The following 17 crystals that contain tellurium were calculated with PET-OMat-S in UPET 0.3.1, and the table reports their mean nearest-neighbour distance and formation energy.

```
crystal        structure  mean nearest-neighbour distance (Å)  formation energy (eV/atom)
KNaTe               Pnma                                 3.30                     -1.0167
Pb5Te3Se2           R-3m                                 3.20                     -0.4683
AgSbTe2             R-3m                                 3.03                     -0.0931
Ge4Sn3Te7           C2/m                                 3.02                     -0.1638
Sn3PbTeSe2S         Pmmm                                 3.01                     -0.4162
NaLiTe              Pnma                                 2.94                     -1.0119
GaIn3Te2Se2         F222                                 2.91                     -0.3336
Sn3TeSeS              C2                                 2.89                     -0.3633
HgPbTeSe             R3m                                 2.85                     -0.2605
GeBi2Te2Se2         Imm2                                 2.78                     -0.1374
Mg6TeSe5            C2/m                                 2.73                     -1.1477
Mg2BeCd2HgTe6         Pm                                 2.71                     -0.5032
Zn5HgTe6              Pm                                 2.69                     -0.4144
Al4Te           P4_2/nmc                                 2.67                      0.2194
Zn5Te4S              R3m                                 2.58                     -0.5015
Zn5TeSe2S2           R3m                                 2.44                     -0.6661
Be2TeSe               Cm                                 2.30                     -0.5682
```

No clear relation between the formation energy and the mean nearest-neighbour distance is apparent in this table. The formation energies range from -1.1477 eV/atom for Mg6TeSe5 to 0.2194 eV/atom for Al4Te.